## Computed mean nearest-neighbour distance and surface energy of films with (110) faces

The table below lists mean nearest-neighbour distance and surface energy for 11 films with (110) faces, all calculated with MACE-MPA-0 in MACE.

```
crystal      crystal structure    film  mean nearest-neighbour distance (Å)  surface energy (J/m²)
BeCo(110)            CsCl type   3.6 Å                                 2.30                    2.7
TaNbC2(110)             P4/mmm   4.4 Å                                 2.14                    1.9
MgRh(110)            CsCl type   8.7 Å                                 2.69                    1.5
PtSi(110)                 Pnma   7.6 Å                                 2.40                    1.4
Al3Rh(110)              P4/mmm  10.1 Å                                 2.62                    1.3
CdO(110)             rock salt   8.5 Å                                 2.33                    1.1
LaHg(110)            CsCl type   5.5 Å                                 3.32                    0.7
AlSb(110)          zinc blende  13.1 Å                                 2.67                    0.5
TiSnS4(110)               Imma   5.0 Å                                 2.35                    0.3
SnSb(110)            rock salt   4.3 Å                                 2.92                    0.2
CsI(110)             rock salt  11.1 Å                                 3.81                    0.2
```

The largest mean nearest-neighbour distance in the table belongs to CsI(110) (3.81 Å), the smallest to TaNbC2(110) (2.14 Å). For most of these crystals, a larger mean nearest-neighbour distance goes along with a lower surface energy.

The tendency does not hold for MgRh(110) compared with TiSnS4(110). Although the mean nearest-neighbour distance of MgRh(110) is larger, at 2.69 Å against 2.35 Å, its surface energy of 1.5 J/m² is higher than the 0.3 J/m² of TiSnS4(110). BeCo(110) and CdO(110) have nearly the same mean nearest-neighbour distance (2.30 Å and 2.33 Å), but clearly different surface energies: 2.7 J/m² against 1.1 J/m².